Using CP2K with LDA, I obtained the electron affinity, ionisation energy and band gap of 10 films that contain sulfur, listed in the table below. Prior to these calculations, the crystal structures were relaxed with PBEsol.

```
crystal          crystal structure                    film  electron affinity (eV)  ionisation energy (eV)  band gap (eV)
HgGeS(11-20)                     –  9 Å, Ge at the surface                    4.49                    4.94          0.444
Zn5Te3S2(11-20)                R3m                   6.1 Å                    3.85                    5.57          1.718
Zn2SeS(10-10)               P6_3mc                  10.1 Å                    4.06                    5.59          1.537
InAgS2(11-20)                 P3m1                   6.1 Å                    4.87                    5.61          0.747
Zn5Se2S3(100)                   C2                  17.3 Å                    4.50                    5.70          1.204
CdHg2S3(11-20)                P3m1                   4.2 Å                    4.31                    5.78          1.469
Ag2S(100)                     Cmcm                   4.7 Å                    3.91                    5.86          1.946
Sc2SeSO(11-20)              P6_3mc                   3.6 Å                    4.22                    6.05          1.829
Zn4SeS3(010)                    Cm                   7.7 Å                    3.63                    6.12          2.484
In2S3(0001)                   R-3c                  11.7 Å                    6.18                    6.88          0.695
```

The band gap ranges from 0.444 eV for HgGeS(11-20) to 2.484 eV for Zn4SeS3(010). Crystals with a larger band gap tend to have a smaller electron affinity, although the trend is not without exceptions. For InAgS2(11-20) and HgGeS(11-20), the trend is reversed: InAgS2(11-20) has the larger band gap of the two (0.747 eV and 0.444 eV), but the electron affinity of InAgS2(11-20) (4.87 eV) is larger than that of HgGeS(11-20) (4.49 eV).